Here I collect 10 crystals that contain aluminium together with their transverse speed of sound, density and Poisson's ratio. All values come from my own SevenNet-l3i5 calculations in SevenNet.

```
crystal,transverse speed of sound (km/s),density (g/cm³),Poisson's ratio
TiNbAl5Co (P4/mmm),2.60,4.547,0.39
AlPd7 (I4/mmm),2.14,10.546,0.38
TiAlPtW (P4mm),2.24,12.206,0.36
AlGa2Cd3Bi3Te3 (Cm),1.39,5.985,0.35
AlIn5As4N2 (Pmm2),1.92,5.739,0.34
Sc2AlInN4 (P2/m),3.96,5.304,0.30
Al3P3N8 (P-6),5.32,3.103,0.30
HfNbAlC (P3m1),2.90,8.181,0.30
AlGaPbO4 (Cc),2.39,5.720,0.27
Al3BAs2P2 (Pmm2),3.61,3.263,0.26
```

As a rough rule, the higher the transverse speed of sound, the lower the density, with some exceptions. Compare TiAlPtW and AlGa2Cd3Bi3Te3. The transverse speed of sound is 2.24 km/s for TiAlPtW and 1.39 km/s for AlGa2Cd3Bi3Te3, the density 12.206 g/cm³ and 5.985 g/cm³. Here the crystal with the higher transverse speed of sound has the higher density, contrary to the trend. If we sort the table by density, Al3P3N8 comes at one end with 3.103 g/cm³ and TiAlPtW at the other with 12.206 g/cm³.